Below are the net spin moment per atom and degree of spin polarisation near the Fermi level of 12 crystals that contain manganese. All values were calculated with PBEsol, using VASP 6.6.1.

| crystal | structure | net moment per atom (μB) | degree of spin polarisation (%) |
|---|---|---|---|
| LaMnAl2 | P4/mmm | 0.3 | 18 |
| Mn3W3B4 | Amm2 | 0.5 | 14 |
| Mn2AsN | P-6m2 | 0.5 | 6 |
| Sr2MnFeO6 | Fm-3m | 0.7 | 37 |
| Mn4Co2SiGe | P-4m2 | 0.8 | 98 |
| ThMn2Ge2 | I4/mmm | 0.8 | 5 |
| MnRu2Ge | Heusler | 0.8 | 93 |
| YMnAl | P4/nmm | 0.8 | 39 |
| VMnAg5 | Cm | 0.9 | 48 |
| Mn3Fe3Si2 | P-6m2 | 1.0 | 12 |
| Mn3Ga2Fe3 | C2/m | 1.3 | 1 |
| Mn3Zn2Ag | Cmmm | 1.6 | 62 |

The net spin moment per atom does not follow the degree of spin polarisation near the Fermi level in any evident way in this table. The highest degree of spin polarisation near the Fermi level belongs to Mn4Co2SiGe (98 %), the lowest degree of spin polarisation near the Fermi level to Mn3Ga2Fe3 (1 %). The 3 crystals that contain germanium have a mean degree of spin polarisation near the Fermi level of 65 %. The others have a mean of 26 %.